## Crystals with the wurtzite structure: calculated band gaps

In the table below are the band gaps of 7 crystals with the wurtzite structure. These values were not taken from elsewhere but calculated by us with PBE+D3 in GPAW 26.7.0. Structural relaxation had already been carried out with PBEsol before these values were calculated. The mean atomic mass in the table is not a result of the calculations but follows directly from the formula.

<table>
<tr><th>crystal</th><th>mean atomic mass (u)</th><th>band gap (eV)</th></tr>
<tr><td>SiC</td><td>20.05</td><td>2.27</td></tr>
<tr><td>AlN</td><td>20.49</td><td>4.13</td></tr>
<tr><td>AlP</td><td>28.98</td><td>1.99</td></tr>
<tr><td>ZnS</td><td>48.72</td><td>2.29</td></tr>
<tr><td>ZnSe</td><td>72.18</td><td>1.44</td></tr>
<tr><td>CdS</td><td>72.23</td><td>1.22</td></tr>
<tr><td>CdTe</td><td>120.00</td><td>0.81</td></tr>
</table>

The largest band gap in the table belongs to AlN (4.13 eV), and the smallest to CdTe (0.81 eV). The table suggests that a higher mean atomic mass goes, more often than not, with a smaller band gap. Against this trend, AlN combines a higher mean atomic mass than SiC (20.49 u versus 20.05 u) with a band gap that is larger (4.13 eV versus 2.27 eV).

Calculations with PBE+D3 typically underestimate band gaps relative to measurement.